The table below lists the maximum zone-centre phonon frequency without LO shift, minimum optical phonon frequency and density of states at the Fermi level of 6 crystals that contain lead, as they were calculated with PBE in the unnamed plane-wave code.

```json
[
  {"crystal": "RhPb (NiAs type)", "max. phonon at Γ, no LO shift (cm⁻¹)": 169, "min. optical phonon at Γ (cm⁻¹)": 99.0, "DOS at the Fermi level (states/eV per atom)": 0.4},
  {"crystal": "ZrRuPb2O6 (P4/mmm)", "max. phonon at Γ, no LO shift (cm⁻¹)": 696, "min. optical phonon at Γ (cm⁻¹)": -107.7, "DOS at the Fermi level (states/eV per atom)": 0.3},
  {"crystal": "GePb2C (R3m)", "max. phonon at Γ, no LO shift (cm⁻¹)": 422, "min. optical phonon at Γ (cm⁻¹)": 40.0, "DOS at the Fermi level (states/eV per atom)": 0.3},
  {"crystal": "Sr2NbPbO6 (P4/mmm)", "max. phonon at Γ, no LO shift (cm⁻¹)": 699, "min. optical phonon at Γ (cm⁻¹)": -206.4, "DOS at the Fermi level (states/eV per atom)": 0.1},
  {"crystal": "Ba2TiPbO6 (P4/mmm)", "max. phonon at Γ, no LO shift (cm⁻¹)": 649, "min. optical phonon at Γ (cm⁻¹)": -318.5, "DOS at the Fermi level (states/eV per atom)": 0.0},
  {"crystal": "Sr2SnPbO6 (P4/mmm)", "max. phonon at Γ, no LO shift (cm⁻¹)": 674, "min. optical phonon at Γ (cm⁻¹)": -113.8, "DOS at the Fermi level (states/eV per atom)": 0.0}
]
```

In most cases, a crystal with a higher density of states at the Fermi level than another also had a higher minimum optical phonon frequency. An exception was found in Sr2NbPbO6 and Sr2SnPbO6. Although the density of states at the Fermi level was higher for Sr2NbPbO6 (0.1 states/eV per atom) than for Sr2SnPbO6 (0.0 states/eV per atom), the minimum optical phonon frequency of Sr2NbPbO6 was lower: -206.4 cm⁻¹ against -113.8 cm⁻¹.

The phonon frequencies were listed with imaginary modes given as negative numbers. Any such mode meant that the structure, as built, was not stable.